**Computed maximum gap near the Fermi level and maximum atomic spin moment across point defects in crystals that contain oxygen**

Using rev-vdW-DF2 in VASP 6.6.1, the maximum gap near the Fermi level and maximum atomic spin moment were calculated for 8 point defects in crystals that contain oxygen, and the results are tabulated below. All structures were relaxed with PBEsol before these calculations.

```
crystal   crystal structure                                      defect  max. gap near the Fermi level (eV)  max. spin moment of an atom (μB)
SiGe3O8                C2/m                  Bi-doped, cell of 36 atoms                               0.914                              0.20
ScZnInO4                R3m                Zn vacancy, cell of 48 atoms                               1.994                              0.24
SrO2                   Cmcm                  Sc-doped, cell of 48 atoms                               2.023                              0.51
MgZnO2                P-4m2                Zn vacancy, cell of 31 atoms                               2.177                              0.26
TiSiO4                   C2                                     12.5% N                               2.480                              0.52
Si2N2O               Cmc2_1            H interstitial, cell of 41 atoms                               2.485                              0.36
Zr3HfO8               P-4m2                Hf vacancy, cell of 47 atoms                               3.434                              0.54
SiO2                     C2  Si vacancy (site 1 of 2), cell of 35 atoms                               3.478                              0.55
```

On the whole, the maximum atomic spin moment rises with the maximum gap near the Fermi level. For the Zn vacancy in MgZnO2 and Sc-doped SrO2 the order is different: the Zn vacancy in MgZnO2 has the larger maximum gap near the Fermi level (2.177 eV versus 2.023 eV), while its maximum atomic spin moment (0.26 μB) is smaller than that of Sc-doped SrO2 (0.51 μB). The maximum gap near the Fermi level is almost equal for the Zn vacancy in ScZnInO4 and Sc-doped SrO2, at 1.994 eV and 2.023 eV, yet their maximum atomic spin moment differs clearly, 0.24 μB against 0.51 μB. Of all the entries, the Si vacancy in SiO2 has the largest maximum gap near the Fermi level, at 3.478 eV. The smallest maximum gap near the Fermi level, 0.914 eV, is found for Bi-doped SiGe3O8.